The lattice parameter a, Fermi velocity and formation energy of crystals of space group R-3m that contain carbon, calculated

Calculated values of lattice parameter a, Fermi velocity and formation energy follow for 9 crystals of space group R-3m that contain carbon. Method: PBE. Program: Quantum ESPRESSO.

| crystal | a (Å) | mean Fermi velocity (×10⁵ m/s) | formation energy (eV/atom) |
|---|---|---|---|
| TaAlC2 | 3.1204 | 7.4 | -0.15 |
| Nb2CO | 3.1820 | 7.1 | -1.20 |
| Hf2CO | 3.2601 | 6.8 | -1.76 |
| NbAlC2 | 3.1255 | 6.7 | -0.08 |
| VAlC2 | 2.9545 | 5.1 | -0.02 |
| NbVC2 | 3.0739 | 4.7 | -0.52 |
| Ti2CO | 3.0368 | 4.4 | -1.80 |
| Sc2CN | 3.2069 | 4.1 | -1.04 |
| Y2CN | 3.5005 | 3.7 | -0.84 |

Of the crystals listed, TaAlC2 has the highest Fermi velocity (7.4 ×10⁵ m/s). The lowest belongs to Y2CN (3.7 ×10⁵ m/s). Knowing the Fermi velocity of a crystal in this table says little about its lattice parameter a.

Among the crystals, the 3 that contain aluminium average 6.4 ×10⁵ m/s in Fermi velocity. The others average 5.1 ×10⁵ m/s. Along VAlC2 5.1 ×10⁵ m/s, NbAlC2 6.7 ×10⁵ m/s, TaAlC2 7.4 ×10⁵ m/s only one element changes, moving down its group. Each step raises the Fermi velocity.